# Volume per atom, formation energy and effective electron mass of crystals that contain nitrogen

Below are 17 crystals that contain nitrogen. For each, volume per atom, formation energy and effective electron mass were calculated with rev-vdW-DF2, using VASP 6.6.1.

```
crystal	structure	volume per atom (Å³)	formation energy (eV/atom)	electron mass (mₑ)
CuPbH12N2O6	P-1	8.1	-0.7561	0.8
ScAlBN3	P3m1	9.6	-0.9385	0.8
ScBN2	Pmma	10.0	-0.9762	0.3
GaB2N3	Cmcm	10.0	-0.7618	0.5
AlB2N3	Amm2	10.1	-1.0413	0.5
GaB3P2N2	R3m	10.3	-0.4252	0.5
B3PN2	Cmcm	11.0	-0.6513	0.5
YAlBN3	Cmcm	11.0	-0.9702	0.5
InBN2	Aem2	11.4	-0.3505	0.5
YGaBN3	Cmcm	11.4	-0.6516	0.5
In3B5N8	Pmm2	11.6	-0.2088	0.3
AlGa4InN6	P3m1	12.1	-0.6164	0.2
Al4B4AsN7	Pmm2	12.6	-0.6158	1.4
GaN	P-6m2	13.6	-0.2289	0.2
Au2C2SN2O	Pm	17.8	0.0959	0.9
AgCSN	P2_1/m	18.4	0.2395	0.6
SnPbNF	Amm2	19.2	-0.5751	0.3
```

SnPbNF has the largest volume per atom in the table, 19.2 Å³. The smallest volume per atom belongs to CuPbH12N2O6, with 8.1 Å³. Crystals with a larger volume per atom mostly have a higher formation energy as well.

Compare AlB2N3 and CuPbH12N2O6. For AlB2N3, the volume per atom is 10.1 Å³, for CuPbH12N2O6 it is 8.1 Å³. So the volume per atom of AlB2N3 is larger. But the formation energy of AlB2N3, -1.0413 eV/atom, is lower than that of CuPbH12N2O6, -0.7561 eV/atom. The mean volume per atom is 10.8 Å³ for the 11 crystals that contain boron. It is 14.9 Å³ for the rest. AlB2N3 and GaB3P2N2 almost match in volume per atom (10.1 Å³, 10.3 Å³). In formation energy they differ clearly (-1.0413 eV/atom, -0.4252 eV/atom).